### Computed electron affinity and band gap for films that contain scandium

The table brings together 13 films that contain scandium and their electron affinity and band gap, every figure the result of a calculation with PBEsol, run in VASP 6.6.1.

```
crystal	crystal structure	film	electron affinity (eV)	band gap (eV)
YSc4N5(100)	C2/m	13.9 Å	3.60	0.2
Sc3In2N5(100)	C2/m	18.6 Å	3.55	0.3
ScN(110)	rock salt	9.5 Å	3.05	0.3
Sc2GeTe2Se2(100)	Imm2	8.4 Å	4.14	0.4
Sc2AlInN4(010)	Cm	7.8 Å	3.56	0.5
ScIn2Cu3O6(010)	C2/m	14.8 Å	3.71	0.7
Sc5Al5In10Sb4N16(010)	–	8 Å, Sb at the surface	4.44	0.9
Sc2AlN3(10-10)	P-3m1	10.7 Å	3.02	0.9
ScAlIn2As4(11-20)	P3m1	8.4 Å	3.99	1.2
Sc2S3(010)	C2/m	5.5 Å	3.88	1.4
ScAl2N3(10-10)	–	8 Å, Sc at the surface	1.93	1.7
Sc2Al3B5N10(11-20)	–	7 Å, Sc at the surface	1.31	2.0
ScNbO4(001)	P2/c	5.1 Å	4.06	2.8
```

For electron affinity, Sc5Al5In10Sb4N16(010) sits at the upper end of the table with 4.44 eV and Sc2Al3B5N10(11-20) at the lower end with 1.31 eV. In this table, the band gap does not rise or fall in any consistent way with the electron affinity. The electron affinity of ScAlIn2As4(11-20) (3.99 eV) is close to that of ScNbO4(001) (4.06 eV), but the band gap is not: 1.2 eV for ScAlIn2As4(11-20), 2.8 eV for ScNbO4(001).